Crystals of two elements: maximum atomic spin moment and mean nearest-neighbour distance

The table lists the maximum atomic spin moment and mean nearest-neighbour distance of 7 crystals of two elements, calculated with TPSS in VASP 6.6.1.

```
crystal   structure  max. spin moment of an atom (μB)  mean nearest-neighbour distance (Å)
NiAu           R-3m                             0.483                                2.666
FePd3    Cu3Au type                             3.300                                2.726
FeCo3    Cu3Au type                             2.594                                2.483
BeCo      CsCl type                             0.348                                2.230
AlFe3         Fm-3m                             2.341                                2.465
Fe3Si         Fm-3m                             2.478                                2.404
TbSe      rock salt                             5.423                                2.910
```

Where the maximum atomic spin moment is larger, the mean nearest-neighbour distance is mostly larger too. An exception: Fe3Si, with maximum atomic spin moment 2.478 μB, has a mean nearest-neighbour distance of 2.404 Å, while NiAu, with maximum atomic spin moment 0.483 μB, has 2.666 Å. So Fe3Si has the larger maximum atomic spin moment, but its mean nearest-neighbour distance is smaller. Of all entries, TbSe has the largest mean nearest-neighbour distance, at 2.910 Å, and BeCo the smallest, at 2.230 Å.